Calculated formation energy, volume per atom, elastic constant C11 and elastic constant C12 for crystals of space group P-31m

We calculated the formation energy, volume per atom, elastic constant C11 and elastic constant C12 of 10 crystals of space group P-31m with SevenNet-l3i5, using SevenNet 0.13.0, and collect the values below.

| crystal | formation energy (eV/atom) | volume per atom (Å³) | C11 (GPa) | C12 (GPa) |
|---|---|---|---|---|
| Ag2Pd7 | -0.0358 | 15.91 | 231.3 | 120.5 |
| Zr10AlSi6Sn | -0.6754 | 18.94 | 185.8 | 110.5 |
| MgPbSb4O12 | -1.5700 | 13.68 | 225.1 | 109.2 |
| Zr10AlCd6Sn | -0.1429 | 21.98 | 120.1 | 97.8 |
| CdPbSb4O12 | -1.4091 | 14.37 | 215.4 | 106.4 |
| Zr10AlIn6Sn | -0.3520 | 22.33 | 144.8 | 76.0 |
| Ag2Au7 | -0.0266 | 18.09 | 156.3 | 120.6 |
| SrPbSb4O12 | -1.6794 | 15.17 | 204.3 | 97.1 |
| Ta5MoN6 | -0.8573 | 10.85 | 542.2 | 279.8 |
| Y6O | -0.9936 | 26.92 | 60.0 | 22.5 |

In most pairs of crystals, the one with the higher elastic constant C11 has the smaller volume per atom. Compare Ag2Pd7 and CdPbSb4O12: the elastic constant C11 is 231.3 GPa for Ag2Pd7 and 215.4 GPa for CdPbSb4O12, while the volume per atom is 15.91 Å³ and 14.37 Å³. Against the tendency, the volume per atom of Ag2Pd7 is larger. No crystal in the table exceeds the elastic constant C11 of Ta5MoN6, and none falls below that of Y6O.